Using r2SCAN in the unnamed code, we obtained the density and maximum zone-centre phonon frequency without LO shift of 13 crystals that contain germanium. The table shows them.

\begin{tabular}{lrr}
\hline
crystal & density (g/cm³) & max. phonon at Γ, no LO shift (cm⁻¹) \\
\hline
Co2SiGe (P2\_1) & 8.06 & 424 \\
TiRuGe (P4/nmm) & 7.61 & 279 \\
TiGe3 (I4/mmm) & 6.53 & 214 \\
SiGeSn2O8 (Cmmm) & 6.29 & 834 \\
SiGe2SnO8 (Immm) & 6.03 & 885 \\
GaInGeO4 (R3m) & 5.76 & 707 \\
SrGe4 (I4/mmm) & 5.55 & 193 \\
Ge3As4 (P6\_3/m) & 4.55 & 279 \\
Si3Ge4Sn (I-42m) & 4.47 & 406 \\
CsGeBr3 (Pnma) & 4.26 & 211 \\
Si2GeSn (R3m) & 4.25 & 439 \\
Si2GeO6 (C2) & 3.21 & 1121 \\
Si3Ge (P2/m) & 3.14 & 503 \\
\hline
\end{tabular}

Here, knowing the maximum zone-centre phonon frequency without LO shift says little about the density. With similar maximum zone-centre phonon frequencies without LO shift of 214 cm⁻¹ and 211 cm⁻¹, TiGe3 and CsGeBr3 still differ in density, at 6.53 g/cm³ and 4.26 g/cm³. The highest density in the table belongs to Co2SiGe (8.06 g/cm³). The lowest density belongs to Si3Ge (3.14 g/cm³).